# Results: density, mean nearest-neighbour distance, formation energy and minimum direct gap of crystals that contain lanthanum

This page collects the density, mean nearest-neighbour distance, formation energy and minimum direct gap of 7 crystals that contain lanthanum, as calculated with r2SCAN in VASP.

```
crystal     structure  density (g/cm³)  mean nearest-neighbour distance (Å)  formation energy (eV/atom)  minimum direct gap (eV)
LaYCl6            P-6            3.608                               2.8695                     -2.6794                     4.54
LaScB2Te6         R-3            4.982                               2.3496                     -0.5485                     1.40
KLaHf2O6        Fm-3m            7.623                               2.2177                     -3.5584                     3.32
LaZrNO2    I2_12_12_1            6.471                               2.1884                     -3.1175                     2.86
NaLaZr2O6       I-42m            5.391                               2.1822                     -3.4974                     4.27
La2ScAlO6        I4/m            6.154                               2.0368                     -3.7586                     4.00
LaLuTa2O8          P2            8.636                               1.9872                     -3.5689                     4.66
```

Crystals with a larger mean nearest-neighbour distance mostly show a higher formation energy as well, with some exceptions. One exception is LaYCl6 against LaScB2Te6: LaYCl6 has the larger mean nearest-neighbour distance (2.8695 Å against 2.3496 Å), yet its formation energy is lower, at -2.6794 eV/atom compared with -0.5485 eV/atom. The mean nearest-neighbour distance ranges from 1.9872 Å for LaLuTa2O8 up to 2.8695 Å for LaYCl6.